For 21 crystals of space group Pmm2 that contain nitrogen, the table shows density of states near the Fermi level and mean nearest-neighbour distance. These are results of r2SCAN calculations run in VASP. The column of mean atomic mass needs no calculation, only the formula.

```
crystal     mean atomic mass (u)  DOS within 0.2 eV of the Fermi level (states/eV per atom)  mean nearest-neighbour distance (Å)
GaBAsN                        42                                                      0.365                               1.8255
TaNb3C2N2                     64                                                      0.532                               2.2403
TaWMo2N4                      77                                                      0.451                               2.1714
Ti2CN                         30                                                      0.646                               2.1736
TaVN2                         65                                                      0.070                               2.1405
TaNbN2                        75                                                      0.040                               2.2202
Zr2HfSiN4                     56                                                      0.210                               2.1114
Zr2HfVN4                      58                                                      0.273                               2.2219
NbW3C2N2                      87                                                      0.218                               2.1804
In4SbAs2N                     93                                                      0.097                               2.5234
HfTiMo2N4                     59                                                      0.226                               2.1530
TaMoN2                        76                                                      0.377                               2.1964
AlGaSbN                       58                                                      0.294                               2.1346
AlGa3SbN3                     50                                                      0.163                               2.0226
TaNb3As2N2                    80                                                      0.135                               2.3993
AlGaBiN                       80                                                      0.325                               2.1619
HfNb2VN4                      59                                                      0.435                               2.1597
AlInAsN                       58                                                      0.223                               2.1436
In4AsN3                       72                                                      0.083                               2.2358
AlGa3Sb3N                     77                                                      0.118                               2.4166
Ga4SbAs2N                     71                                                      0.097                               2.3370
```

Of the crystals listed, In4SbAs2N has the largest mean nearest-neighbour distance (2.5234 Å). The smallest belongs to GaBAsN (1.8255 Å). A larger mean nearest-neighbour distance tends to go with a higher mean atomic mass, though not in every case. TaNb3C2N2 goes against this. Its mean nearest-neighbour distance is larger than that of AlGaBiN (2.2403 Å against 2.1619 Å), yet its mean atomic mass is lower (64 u against 80 u). Ti2CN and AlGaBiN have nearly the same mean nearest-neighbour distance (2.1736 Å and 2.1619 Å) but clearly different mean atomic mass: 30 u against 80 u.